**Calculated density of states near the Fermi level, elastic constant C13 and elastic constant C33 of crystals of space group P4/mmm**

We calculate the density of states near the Fermi level, elastic constant C13 and elastic constant C33 of 7 crystals of space group P4/mmm with r2SCAN, using VASP, and collect the results in the table below.

| crystal | DOS within 0.2 eV of the Fermi level (states/eV per atom) | C13 (GPa) | C33 (GPa) |
|---|---|---|---|
| ZrCrN2 | 0.326 | 124 | 484.30 |
| CdCoO2 | 0.219 | 106 | 226.48 |
| HgPd | 0.261 | 120 | 152.00 |
| NiSi | 0.381 | 173 | 266.73 |
| ZrTiC2 | 0.134 | 112 | 494.87 |
| Ti3Pd5 | 0.618 | 133 | 271.63 |
| NiPt2Sn | 0.400 | 167 | 303.69 |

You can see a tendency for the density of states near the Fermi level to be higher where the elastic constant C13 is higher. The tendency breaks for NiSi and Ti3Pd5. With 173 GPa against 133 GPa, the elastic constant C13 of NiSi is higher, yet its density of states near the Fermi level (0.381 states/eV per atom) is lower than that of Ti3Pd5 (0.618 states/eV per atom). The density of states near the Fermi level ranges from 0.134 states/eV per atom for ZrTiC2 up to 0.618 states/eV per atom for Ti3Pd5.